The table summarizes the densities of states near the Fermi level computed for 13 crystals that contain silver, using the LDA method as implemented in Quantum ESPRESSO. All calculations were carried out on structures previously relaxed with PBE. Unlike the other quantities, the mean atomic mass is fixed by the chemical formula and requires no calculation.

| crystal | mean atomic mass (u) | DOS within 0.2 eV of the Fermi level (states/eV per atom) |
|---|---|---|
| Al3NiAg (R3m) | 49.5 | 0.493 |
| Ag2F (CdI2 type) | 78.2 | 0.132 |
| Nb2Ni3Ag (R-3m) | 78.3 | 1.636 |
| Nb2Co3Ag (R-3m) | 78.4 | 1.925 |
| MgCdAg2 (P4/mmm) | 88.1 | 0.262 |
| In2Cu3Ag3 (Pm) | 93.0 | 0.303 |
| Nb2AgRu3 (R-3m) | 99.5 | 1.630 |
| Ag5PdSn2 (Pmm2) | 110.4 | 0.291 |
| In2Ag4SnSb (Pmm2) | 112.7 | 0.387 |
| TlCdAg2 (Pmm2) | 133.1 | 0.306 |
| Ta2Ag (I4/mcm) | 156.6 | 0.803 |
| Ag2Au5 (R-3m) | 171.5 | 0.289 |
| AgAu7 (Fm-3m) | 185.8 | 0.324 |

Among the crystals listed, Nb2Co3Ag exhibits the highest density of states near the Fermi level, at 1.925 states/eV per atom, while Ag2F exhibits the lowest, at 0.132 states/eV per atom. Within this table, the mean atomic mass shows no systematic dependence on the density of states near the Fermi level. For the 3 crystals that contain niobium, the density of states near the Fermi level averages 1.730 states/eV per atom, against 0.359 states/eV per atom for all other entries.